We calculate the net spin moment per atom outside the frozen 4f shells, volume per atom and formation energy of 6 crystals of space group Cmc2_1 that contain sulfur with PBE, using VASP 6.6.1, and collect the values in the table below. Unlike the other columns, the mean atomic mass requires no calculation beyond the formula.

```
crystal     net moment per atom, without frozen 4f (μB)  volume per atom (Å³)  mean atomic mass (u)  formation energy (eV/atom)
Pr2Co2SiS8                                          0.0                 20.47                  52.6                      −1.271
Nd2Cr2GeS8                                          0.5                 21.26                  55.5                      −1.323
Tm2MnSeS3                                           0.0                 21.55                  81.1                      −1.830
Tb2MnS4                                             0.0                 21.66                  71.6                      −1.896
PrDy2CrS6                                           0.3                 23.73                  71.0                      −1.930
Ba2SmMnS5                                           0.4                 27.15                  71.1                      −1.952
```

The formation energy ranges from −1.952 eV/atom for Ba2SmMnS5 to −1.271 eV/atom for Pr2Co2SiS8. Without exception, the crystal ranked first in formation energy ranks last in volume per atom, and so on down the list. Among the 3 crystals that contain manganese, the mean formation energy is −1.893 eV/atom, against −1.508 eV/atom for all other entries.